### Results for crystals that contain bromine: maximum zone-centre phonon frequency without LO shift, minimum direct gap and Debye temperature

For 6 crystals that contain bromine, the maximum zone-centre phonon frequency without LO shift, minimum direct gap and Debye temperature were calculated with r2SCAN in GPAW 26.7.0. The values are collected in the following table.

```
crystal             max. phonon at Γ, no LO shift (cm⁻¹)  minimum direct gap (eV)  elastic Debye temperature (K)
CsBr (rock salt)                                    73.7                     4.90                         110.68
Cs2IBr (Heusler)                                    70.0                     4.85                         115.09
Cs2BrCl (Heusler)                                   96.8                     5.56                         147.24
K2IBr (P4/mmm)                                     139.4                     4.73                         155.45
CuBr (zinc blende)                                 135.5                     0.87                         169.54
NaBr (rock salt)                                   141.2                     4.98                         227.99
```

The highest Debye temperature in the table belongs to NaBr (227.99 K), the lowest to CsBr (110.68 K). The maximum zone-centre phonon frequency without LO shift and the Debye temperature tend to rise together: where the maximum zone-centre phonon frequency without LO shift is higher, the Debye temperature is mostly higher too. The trend does not hold for CsBr and Cs2IBr. Although the maximum zone-centre phonon frequency without LO shift of CsBr is higher, at 73.7 cm⁻¹ compared with 70.0 cm⁻¹, its Debye temperature is lower: 110.68 K against 115.09 K.